# Minimum direct gap, surface energy and ionisation energy of films with (010) faces from calculation

We calculated the minimum direct gap, surface energy and ionisation energy of 16 films with (010) faces with r2SCAN, using GPAW, and collect the results in the table below.

```
crystal           crystal structure    film  minimum direct gap (eV)  surface energy (J/m²)  ionisation energy (eV)
Sr3P4(010)                     Fdd2   4.3 Å                      1.6                  0.609                   3.297
ZrO2(010)                    P2_1/c   7.8 Å                      2.5                  2.547                   3.806
B3SbAs2(010)                   Imm2  20.9 Å                      1.3                  1.616                   4.826
Al2InSb3(010)                  Imm2  20.0 Å                      1.4                  0.637                   4.941
Al3AsPN(010)                   Imm2   3.7 Å                      1.6                  0.715                   5.116
GaIn2SbAs2(010)                  Cm   4.3 Å                      1.8                  0.429                   5.242
CuAgS(010)                     Pnma   4.0 Å                      2.7                  0.312                   5.445
Al2In3As3P2(010)                 Cm   8.3 Å                      1.8                  0.717                   5.526
ZnBeHgTe3(010)                   Cm   4.3 Å                      2.2                  0.209                   5.569
CaH2(010)                      Pnma   3.6 Å                      4.2                  0.609                   5.733
Al4As3P(010)                     Cm   4.0 Å                      2.6                  0.688                   6.010
Ag2S(010)                      Cmcm   3.5 Å                      2.7                  0.214                   6.064
ZrHfO4(010)                    Pmmn   7.1 Å                      4.1                  1.230                   6.131
LiInSe2(010)                 Pna2_1   4.2 Å                      2.7                  0.397                   6.417
PbF2(010)                      Pnma   7.7 Å                      5.0                  0.283                   6.850
TaNbO5(010)                  P2_1/m   3.8 Å                      3.3                  0.668                   7.062
```

For the majority of entries, a crystal whose ionisation energy is higher than that of another also has a larger minimum direct gap. Comparing LiInSe2(010) and CaH2(010) shows a deviation from this behaviour, since LiInSe2(010) combines a higher ionisation energy (6.417 eV against 5.733 eV) with a minimum direct gap that is smaller (2.7 eV against 4.2 eV).